We calculate the work function, density of states near the Fermi level, mean nearest-neighbour distance and maximum atomic spin moment of 8 films that contain manganese with PBE, using Quantum ESPRESSO 7.5, and collect the results in the table below.

```json
[
  {"crystal": "MnCoSb(110)", "crystal structure": "half-Heusler", "film": "6.2 Å", "work function (eV)": 4.36, "DOS within 0.2 eV of the Fermi level (states/eV per atom)": 0.89, "mean nearest-neighbour distance (Å)": 2.46, "max. spin moment of an atom (μB)": 3.5},
  {"crystal": "BaMn2As2(101)", "crystal structure": "I4/mmm", "film": "3.7 Å", "work function (eV)": 3.71, "DOS within 0.2 eV of the Fermi level (states/eV per atom)": 0.78, "mean nearest-neighbour distance (Å)": 2.55, "max. spin moment of an atom (μB)": 3.0},
  {"crystal": "MnFeNiPd(100)", "crystal structure": "Ama2", "film": "6.5 Å", "work function (eV)": 4.52, "DOS within 0.2 eV of the Fermi level (states/eV per atom)": 0.89, "mean nearest-neighbour distance (Å)": 2.52, "max. spin moment of an atom (μB)": 3.8},
  {"crystal": "Mn3SbP2(001)", "crystal structure": "–", "film": "9 Å, Sb at the surface", "work function (eV)": 4.76, "DOS within 0.2 eV of the Fermi level (states/eV per atom)": 0.68, "mean nearest-neighbour distance (Å)": 2.35, "max. spin moment of an atom (μB)": 2.6},
  {"crystal": "MnAlGe(100)", "crystal structure": "P4/nmm", "film": "7.8 Å", "work function (eV)": 4.61, "DOS within 0.2 eV of the Fermi level (states/eV per atom)": 0.60, "mean nearest-neighbour distance (Å)": 2.51, "max. spin moment of an atom (μB)": 2.8},
  {"crystal": "MnCu(11-20)", "crystal structure": "R-3m", "film": "7.7 Å", "work function (eV)": 3.90, "DOS within 0.2 eV of the Fermi level (states/eV per atom)": 0.81, "mean nearest-neighbour distance (Å)": 2.53, "max. spin moment of an atom (μB)": 3.8},
  {"crystal": "Mn2ZnAl(110)", "crystal structure": "P4/mmm", "film": "7.7 Å", "work function (eV)": 4.40, "DOS within 0.2 eV of the Fermi level (states/eV per atom)": 0.86, "mean nearest-neighbour distance (Å)": 2.61, "max. spin moment of an atom (μB)": 3.2},
  {"crystal": "MnCoB2(100)", "crystal structure": "Pmn2_1", "film": "7.6 Å", "work function (eV)": 4.95, "DOS within 0.2 eV of the Fermi level (states/eV per atom)": 0.48, "mean nearest-neighbour distance (Å)": 1.94, "max. spin moment of an atom (μB)": 2.7}
]
```

As the maximum atomic spin moment rises, the density of states near the Fermi level tends to rise too. MnCu(11-20) and MnCoSb(110) go against the tendency. The maximum atomic spin moment of MnCu(11-20) is larger (3.8 μB, compared with 3.5 μB), and still its density of states near the Fermi level is lower: 0.81 states/eV per atom compared with 0.89 states/eV per atom.